For 10 crystals of three elements, the band gaps were computed with VASP using HSE06. The values are collected in the table below. Geometries were taken from an earlier relaxation with PBEsol. Strictly speaking, the mean atomic mass is not an outcome of the calculations but a consequence of the composition given by the formula.

```
crystal   structure  mean atomic mass (u)  band gap (eV)
ZrSiO4       I4_1/a                    31           6.09
Al4BiSb3         Cm                    85           1.40
CdSeO3         Pnma                    48           4.75
BaCdF4         R-3m                    54           5.99
Tl4Bi3Sb     I4/mmm                   196           0.00
CsFeSb       P4/nmm                   104           0.00
LiCuO2         C2/m                    26           2.25
In2SbAs       F-43m                   107           0.00
SrZrO3       I4/mcm                    45           5.29
Na3SbSe4      I-43m                    63           1.83
```

A higher mean atomic mass generally goes along with a smaller band gap in this table. The tendency is not without exceptions. Thus BaCdF4 has a higher mean atomic mass than LiCuO2 (54 u against 26 u), yet its band gap is larger: 5.99 eV compared with 2.25 eV. Splitting the table, one finds a mean band gap of 0.65 eV among the 5 crystals that contain antimony and of 4.87 eV among the others.